### Density of states near the Fermi level, mean nearest-neighbour distance, density and formation energy of crystals that contain sulfur

Density of states near the Fermi level, mean nearest-neighbour distance, density and formation energy of 8 crystals that contain sulfur, from r2SCAN+D3(BJ) calculations in VASP 6.6.1.

| crystal | structure | DOS within 0.2 eV of the Fermi level (states/eV per atom) | mean nearest-neighbour distance (Å) | density (g/cm³) | formation energy (eV/atom) |
|---|---|---|---|---|---|
| NbMoS4 | Cm | 0.46 | 2.4180 | 4.8 | -1.1561 |
| WSnS4 | Cm | 0.25 | 2.4405 | 5.7 | -0.4209 |
| TiNbS4 | P-3m1 | 0.38 | 2.4426 | 3.9 | -1.4119 |
| Nb2WS6 | P-6m2 | 0.58 | 2.4461 | 5.4 | -1.1478 |
| TaS2 | P6_3/mmc | 0.76 | 2.4667 | 6.9 | -1.2611 |
| ZrHfTaS6 | Cm | 0.31 | 2.4936 | 5.6 | -1.6382 |
| NbTeS | R3m | 0.99 | 2.5802 | 6.0 | -0.8787 |
| TaReTe2S2 | P-6m2 | 0.73 | 2.5845 | 9.0 | -0.5568 |

On the whole, the larger the mean nearest-neighbour distance, the higher the density. Nb2WS6 and WSnS4 go against this. Nb2WS6 has the larger mean nearest-neighbour distance (2.4461 Å against 2.4405 Å) but a lower density (5.4 g/cm³ against 5.7 g/cm³).

TaReTe2S2 has the highest density (9.0 g/cm³), and TiNbS4 has the lowest density (3.9 g/cm³). Similar mean nearest-neighbour distance, different density: NbTeS has 2.5802 Å and 6.0 g/cm³, TaReTe2S2 has 2.5845 Å and 9.0 g/cm³. For the 3 crystals that contain tantalum, the mean density is 7.2 g/cm³, compared with 5.2 g/cm³ for the rest.